### Calculated Young's modulus, formation energy and bulk modulus for crystals that contain phosphorus

Table of Young's modulus, formation energy and bulk modulus, calculated with PET-MAD-S 1.6 in UPET, covering 12 crystals that contain phosphorus.

| crystal | structure | Young's modulus (GPa) | formation energy (eV/atom) | bulk modulus (GPa) |
|---|---|---|---|---|
| WMoAsP3 | Cm | 269.21 | -0.401 | 155.39 |
| AlIn5SbAs3PN | P1 | 77.79 | -0.273 | 64.19 |
| Ga3As2P | Imm2 | 105.96 | -0.464 | 66.94 |
| GaIn2P3 | Imm2 | 93.27 | -0.409 | 68.60 |
| CuAg3Ge4P4S4 | R3m | 77.44 | -0.185 | 68.10 |
| Al5SbAs2P2 | P1 | 99.92 | -0.559 | 66.85 |
| In4AsP2N | P-42m | 77.87 | -0.203 | 75.27 |
| Ta4NbP5 | P-6m2 | 273.12 | -1.034 | 165.15 |
| In4Au3P7 | R3m | 53.61 | -0.046 | 78.01 |
| Ga5Sb4P | I-4 | 84.71 | -0.268 | 53.35 |
| GaIn5Sb3P3 | Pm | 66.20 | -0.247 | 53.19 |
| CaZn2SbP | Pmmm | 69.73 | -0.490 | 56.36 |

In4Au3P7 has the highest formation energy, at -0.046 eV/atom. Ta4NbP5 has the lowest, at -1.034 eV/atom. On the whole, crystals with a higher formation energy have a lower Young's modulus, though not without exception. Compare Ga5Sb4P with CaZn2SbP: Ga5Sb4P has the higher formation energy (-0.268 eV/atom against -0.490 eV/atom) but the higher Young's modulus (84.71 GPa against 69.73 GPa). Although WMoAsP3 and GaIn2P3 are close in formation energy, at -0.401 eV/atom and -0.409 eV/atom, their Young's moduli of 269.21 GPa and 93.27 GPa are well apart.